Worked example: density and volume per atom of crystals that contain rhodium

The table below lists the calculated density and volume per atom of 7 crystals that contain rhodium, obtained with PBEsol+D3(BJ) in GPAW. Unlike the other columns, the mean atomic mass comes from the chemical formula, not from the calculations.

| crystal | structure | density (g/cm³) | mean atomic mass (u) | volume per atom (Å³) |
|---|---|---|---|---|
| Rh3Ir | Cu3Au type | 15.54 | 125.24 | 13.4 |
| InRh | CsCl type | 11.45 | 108.86 | 15.8 |
| TiRh3 | Cu3Au type | 11.04 | 89.15 | 13.4 |
| NbRh | P4/mmm | 10.93 | 97.91 | 14.9 |
| MnRh | CsCl type | 9.99 | 78.92 | 13.1 |
| TiRh | CsCl type | 8.90 | 75.39 | 14.1 |
| AlRh | CsCl type | 8.39 | 64.95 | 12.8 |

If the rows are compared pairwise, the one with the higher density usually also has the higher mean atomic mass. Against the tendency, TiRh3 combines a higher density than NbRh (11.04 g/cm³ against 10.93 g/cm³) with a mean atomic mass that is lower (89.15 u against 97.91 u). For any crystal, the density is the mean atomic mass over the volume per atom. In units of u and Å³, this ratio times 1.6605 gives the density in g/cm³.